For 7 crystals of space group P4_2/nmc, the lattice parameter a, Poisson's ratio and elastic constant C11 were calculated with MACE-MPA-0+D3(BJ) using MACE, and the values are given below. The mean atomic mass is included for reference and follows from the formula rather than from the calculations.

| crystal | a (Å) | mean atomic mass (u) | Poisson's ratio | C11 (GPa) |
|---|---|---|---|---|
| ZrO2 | 3.6261 | 41.1 | 0.37 | 328 |
| CdI2 | 4.3660 | 122.1 | 0.28 | 28 |
| HgI2 | 4.4372 | 151.5 | 0.34 | 18 |
| HfO2 | 3.5729 | 70.2 | 0.36 | 373 |
| SnS2 | 3.7852 | 60.9 | 0.30 | 84 |
| GeS2 | 3.4847 | 45.6 | 0.27 | 106 |
| SiS2 | 3.3649 | 30.7 | 0.27 | 140 |

The lowest elastic constant C11 was calculated for HgI2 and the highest for HfO2, with values of 18 GPa and 373 GPa respectively. Crystals with a larger lattice parameter a tend to have a lower elastic constant C11. This tendency is not followed by ZrO2 and GeS2. Although ZrO2 has the larger lattice parameter a (3.6261 Å, compared with 3.4847 Å for GeS2), its elastic constant C11 of 328 GPa is higher than the 106 GPa of GeS2. A deviation of the same kind is observed for HfO2 relative to SiS2. The lattice parameter a of HfO2 is larger, at 3.5729 Å against 3.3649 Å, but a higher elastic constant C11 is obtained for it (373 GPa against 140 GPa). The elastic constant C11 is seen to fall at every step of the series SiS2 140 GPa, GeS2 106 GPa, SnS2 84 GPa, in which a single element is replaced by the next one down its group.